# A table of films with (11-20) faces that contain carbon with their density of states near the Fermi level and work function

The table lists 14 films with (11-20) faces that contain carbon with their density of states near the Fermi level and work function, calculated with PBEsol in SIESTA 5.4.2. All structures were taken after a relaxation with PBE.

| crystal | crystal structure | film | DOS within 0.2 eV of the Fermi level (states/eV per atom) | work function (eV) |
|---|---|---|---|---|
| ScTaC2(11-20) | R-3m | 9.6 Å | 0.27 | 3.349 |
| WSiC2(11-20) | R3m | 4.7 Å | 0.44 | 4.538 |
| HfTiCN(11-20) | R3m | 4.7 Å | 0.33 | 3.307 |
| Ti3NbAl2C2(11-20) | P3m1 | 7.7 Å | 0.68 | 2.950 |
| GeSnC2(11-20) | R3m | 6.8 Å | 0.18 | 4.275 |
| Si6SnC(11-20) | R3m | 11.3 Å | 0.28 | 4.156 |
| MoC(11-20) | WC type | 5.8 Å | 0.56 | 4.025 |
| TaNbC2(11-20) | P-6m2 | 6.1 Å | 0.41 | 3.489 |
| MoSiC2(11-20) | R3m | 7.8 Å | 0.46 | 4.531 |
| Ge3C(11-20) | P6_3mc | 5.5 Å | 0.43 | 4.602 |
| Si6GeC(11-20) | P3m1 | 5.5 Å | 0.28 | 4.888 |
| Ti3WC4(11-20) | R-3m | 6.1 Å | 0.41 | 3.702 |
| TaC(11-20) | WC type | 10.7 Å | 0.61 | 3.820 |
| SnGeSiC(11-20) | R3m | 9.4 Å | 0.33 | 4.478 |

The density of states near the Fermi level and the work function vary here without a clear connection. Of all entries, Si6GeC(11-20) has the largest work function (4.888 eV) and Ti3NbAl2C2(11-20) has the smallest (2.950 eV). Of the crystals listed, 3 contain titanium. Their mean work function is 3.320 eV, compared with 4.196 eV for the others.